**Notes on density and volume per atom in crystals of three elements**

Table of density and volume per atom, calculated with MACE-MPA-0+D3(BJ) in MACE 0.3.16, covering 12 crystals of three elements. Mean atomic mass comes straight from the formula, not from the calculations.

```
crystal           density (g/cm³)  mean atomic mass (u)  volume per atom (Å³)
KLiS2 (P6_3/mmc)             2.07                    28                 22.06
Al2SeS (P3m1)                2.92                    41                 23.43
MgSiO3 (C2/m)                3.62                    20                  9.22
KNbO3 (R3m)                  4.47                    36                 13.36
Mg2TeSe (R-3m)               4.71                    64                 22.47
MgCd3Se4 (Amm2)              4.99                    85                 28.19
Ga2InAs3 (P3m1)              5.33                    80                 24.86
CdHg3I8 (Pmm2)               5.93                   144                 40.33
Cu3AgO2 (R-3m)               6.57                    55                 13.92
La2AsN (R-3m)                6.70                    92                 22.74
Bi2Sb4Te9 (Cm)               7.02                   137                 32.37
HfGeO4 (Pmn2_1)              7.91                    53                 11.02
```

HfGeO4 has the highest density, at 7.91 g/cm³. KLiS2 has the lowest, at 2.07 g/cm³. Most crystals with a higher density have a higher mean atomic mass too, but the trend is not strict. Compare HfGeO4 with MgCd3Se4: HfGeO4 has the higher density (7.91 g/cm³ against 4.99 g/cm³) but the lower mean atomic mass (53 u against 85 u). Volume per atom: 28.19 Å³ for MgCd3Se4, 11.02 Å³ for HfGeO4. The extra room taken by each atom in MgCd3Se4 outweighs their greater mass, which makes it the less dense crystal. Cu3AgO2 and Ga2InAs3 likewise break the pattern. Although the density of Cu3AgO2 is higher (6.57 g/cm³ against 5.33 g/cm³), its mean atomic mass is lower (55 u against 80 u). Density is mean atomic mass over volume per atom. The atoms of Ga2InAs3 are heavier than those of Cu3AgO2, but they occupy 24.86 Å³ each against 13.92 Å³, and that is why Ga2InAs3 comes out less dense.